For 9 crystals of space group I4_1/amd, the density, band gap and mean nearest-neighbour distance were calculated with AM05 using SIESTA, and the results are collected below. As a rule, AM05 gives band gaps that are somewhat smaller than the measured ones.

```
crystal  density (g/cm³)  band gap (eV)  mean nearest-neighbour distance (Å)
HfNbC2            10.595          0.000                                 2.26
TaGaO4             7.851          3.649                                 1.86
LiInO2             5.685          1.866                                 2.19
TaBO4              8.002          3.473                                 1.57
LuPO4              6.521          5.963                                 1.67
HfO2               8.382          4.346                                 2.05
SiO2               3.817          5.858                                 1.76
NaBiTe2            6.248          0.319                                 3.13
ScPO4              3.694          4.627                                 1.65
```

NaBiTe2 has the largest mean nearest-neighbour distance in the table, at 3.13 Å, and TaBO4 the smallest, at 1.57 Å. A larger band gap tends to come with a smaller mean nearest-neighbour distance in this table. SiO2 and TaBO4 go against this: SiO2 has a band gap of 5.858 eV and TaBO4 one of 3.473 eV, but the mean nearest-neighbour distance is 1.76 Å for SiO2 and 1.57 Å for TaBO4, so that of SiO2 is larger.